# The density and mean nearest-neighbour distance of crystals that contain calcium

This table gives the density and mean nearest-neighbour distance for 9 crystals that contain calcium. The values come from calculations with PET-MAD-S 1.6, done in UPET. Unlike the other columns, the mean atomic mass comes from the formula alone.

| crystal | structure | density (g/cm³) | mean atomic mass (u) | mean nearest-neighbour distance (Å) |
|---|---|---|---|---|
| Sr2CaF6 | Immm | 3.973 | 36.59 | 2.4131 |
| BaCaTi2O6 | P4/mmm | 5.082 | 36.91 | 2.1016 |
| CaYMg4 | P-6m2 | 2.286 | 37.70 | 3.2191 |
| Ca3WO6 | Fm-3m | 4.886 | 40.01 | 2.1263 |
| CaCu2Si2 | I4/mmm | 4.633 | 44.67 | 2.5236 |
| Ca2SeS | R-3m | 3.215 | 47.80 | 2.9035 |
| CaLiSn2 | F-43m | 4.499 | 71.11 | 3.2426 |
| CaHg | CsCl type | 7.518 | 120.33 | 3.2563 |
| Ca2AuBi | Heusler | 7.354 | 121.53 | 3.2911 |

As a tendency, the mean atomic mass is higher in crystals whose mean nearest-neighbour distance is larger. This does not hold for every pair. CaYMg4 and CaCu2Si2 go against this tendency. The mean nearest-neighbour distance of CaYMg4 is larger, 3.2191 Å against 2.5236 Å. Yet its mean atomic mass is lower, 37.70 u against 44.67 u. Compare CaYMg4 with CaHg. Their values of mean nearest-neighbour distance are close, at 3.2191 Å and 3.2563 Å. Their values of mean atomic mass are not: 37.70 u and 120.33 u.